### Density, formation energy and lattice parameter a of crystals of space group P-4m2 that contain oxygen

For 6 crystals of space group P-4m2 that contain oxygen, density, formation energy and lattice parameter a were calculated with SCAN using VASP. The results are listed below. Mean atomic mass is taken from the formula and is not an output of the calculations.

| crystal | density (g/cm³) | mean atomic mass (u) | formation energy (eV/atom) | a (Å) |
|---|---|---|---|---|
| ZrHfO4 | 8.345 | 55.62 | −3.85 | 3.57 |
| HfTiO4 | 7.782 | 48.39 | −3.55 | 3.47 |
| LuNbO4 | 8.246 | 55.31 | −3.29 | 3.54 |
| YNbO4 | 5.962 | 40.97 | −3.23 | 3.56 |
| NbVO4 | 5.774 | 34.64 | −2.79 | 3.43 |
| HfGeO4 | 8.392 | 52.52 | −2.62 | 3.40 |

Crystals with a higher formation energy mostly have a smaller lattice parameter a. An exception: YNbO4 has a formation energy of −3.23 eV/atom against −3.55 eV/atom for HfTiO4, so the higher value, but a lattice parameter a of 3.56 Å against 3.47 Å, which is larger. The highest formation energy in the table belongs to HfGeO4 at −2.62 eV/atom, the lowest to ZrHfO4 at −3.85 eV/atom.